Calculations with SevenNet-l3i5 in SevenNet 0.13.0 yield the minimum optical phonon frequency, Poisson's ratio and Debye temperature of the 15 crystals of three elements in the table. Only the mean atomic mass is taken directly from the formula.

```
crystal,mean atomic mass (u),min. optical phonon at Γ (cm⁻¹),Poisson's ratio,elastic Debye temperature (K)
HfTiN2 (P-6m2),63.6,164,0.3001,542.2
GaInN2 (P-4m2),53.1,147,0.3055,445.2
Sc2AlN3 (R3),26.5,146,0.3257,599.4
ScNbO4 (P2_1),33.6,108,0.3037,610.7
Mn3FeAs4 (Pm),65.0,107,0.3057,349.2
V2MnFe (P4/mmm),53.2,105,0.4208,348.6
LuCo4P2 (P4_2/mnm),67.5,89,0.3381,401.5
Al3Co2Ag2 (Cm),59.2,70,0.3844,272.2
Hf2CrN3 (P-3m1),75.2,66,0.3417,463.4
MnCrSe2 (P4/mmm),66.2,63,0.2492,259.0
Si5Ge6Sn (Cm),57.9,60,0.2939,330.1
FeNi2Pt (Pmm2),92.1,57,0.3251,349.1
MgSnAs2 (R3m),73.2,51,0.3583,194.4
Mn3Co2Pt5 (P2/m),125.8,38,0.3128,306.4
Mn4SeS3 (P3m1),49.4,38,0.4048,230.9
```

No crystal in the table exceeds the Debye temperature of ScNbO4 (610.7 K), and none falls below that of MgSnAs2 (194.4 K). Crystals with a higher Debye temperature tend to have a higher minimum optical phonon frequency as well. A counterexample is FeNi2Pt, whose Debye temperature of 349.1 K is higher than the 272.2 K of Al3Co2Ag2, while its minimum optical phonon frequency, 57 cm⁻¹, is lower than the 70 cm⁻¹ found for Al3Co2Ag2. For the 4 crystals that contain nitrogen, the Debye temperature averages 512.5 K. The remaining crystals average 332.0 K.